### Calculated effective hole mass, effective electron mass and band gap of crystals of space group P-3m1

For 10 crystals of space group P-3m1, the effective hole mass, effective electron mass and band gap given here were calculated with GLLB-SC, using GPAW. The calculations start from structures that had already been relaxed at the PBEsol level. The mean atomic mass in the table is not a result of the calculations but follows directly from the chemical formula.

| crystal | mean atomic mass (u) | hole mass (mₑ) | electron mass (mₑ) | band gap (eV) |
|---|---|---|---|---|
| Ca2PbF6 | 44.59 | 2.5 | 1.15 | 7.681 |
| BaMg2As2 | 67.16 | 0.3 | 0.39 | 2.287 |
| Mg3AsP | 35.76 | 0.3 | 0.35 | 2.371 |
| BaMg2Sb2 | 85.89 | 0.3 | 0.34 | 1.798 |
| BaCa2Sb2 | 92.20 | 0.6 | 0.53 | 2.368 |
| CaMg2Sb2 | 66.44 | 0.3 | 0.32 | 1.724 |
| ScAgSe2 | 77.69 | 0.3 | 0.65 | 1.496 |
| BaCa2S3 | 52.28 | 0.6 | 0.46 | 4.049 |
| Ca3P2 | 36.44 | 0.6 | 0.60 | 2.194 |
| Pb2SeS | 131.36 | 0.3 | 0.29 | 2.174 |

Crystals with a larger effective hole mass tend, on the whole, to have a larger band gap as well. Ca3P2 and Mg3AsP illustrate that the relation is not strict: Ca3P2 has the larger effective hole mass of the two (0.6 mₑ against 0.3 mₑ), yet the smaller band gap (2.194 eV against 2.371 eV). The largest band gap in the table belongs to Ca2PbF6 (7.681 eV), the smallest to ScAgSe2 (1.496 eV).